The table lists the density of states near the Fermi level and defect formation energy of 7 silicon vacancies, as calculated with r2SCAN in VASP 6.6.1.

```
crystal     crystal structure                                                     defect  DOS within 0.4 eV of the Fermi level (states/eV per atom)  defect formation energy (eV)
Ti2NbSi2               P4/mbm                               Si vacancy, cell of 29 atoms                                                      0.592                           3.5
Co3NiSi8                Pm-3m                               Si vacancy, cell of 23 atoms                                                      0.347                           2.5
W3Si5Ge                  Fmm2  Si vacancy (next to 1 Ge, 4 Si and 5 W), cell of 26 atoms                                                      0.323                           2.4
Si4GeSn3                P-43m                               Si vacancy, cell of 31 atoms                                                      0.193                           2.0
Si5C                    I-4m2                 Si vacancy (site 2 of 3), cell of 53 atoms                                                      0.075                           1.4
ZrHfTi2Si8               Amm2                 Si vacancy (site 6 of 6), cell of 35 atoms                                                      0.266                           1.4
Si4C                     C2/m                 Si vacancy (site 2 of 4), cell of 29 atoms                                                      0.092                           1.3
```

The density of states near the Fermi level is highest for the Si vacancy in Ti2NbSi2 and lowest for the Si vacancy in Si5C, with values of 0.592 states/eV per atom and 0.075 states/eV per atom respectively. Crystals with a higher defect formation energy mostly have a higher density of states near the Fermi level as well. One exception is given by the Si vacancy in Si4GeSn3 and the Si vacancy in ZrHfTi2Si8, with values of defect formation energy of 2.0 eV and 1.4 eV and values of density of states near the Fermi level of 0.193 states/eV per atom and 0.266 states/eV per atom. Here the crystal with the higher defect formation energy, the Si vacancy in Si4GeSn3, has the lower density of states near the Fermi level.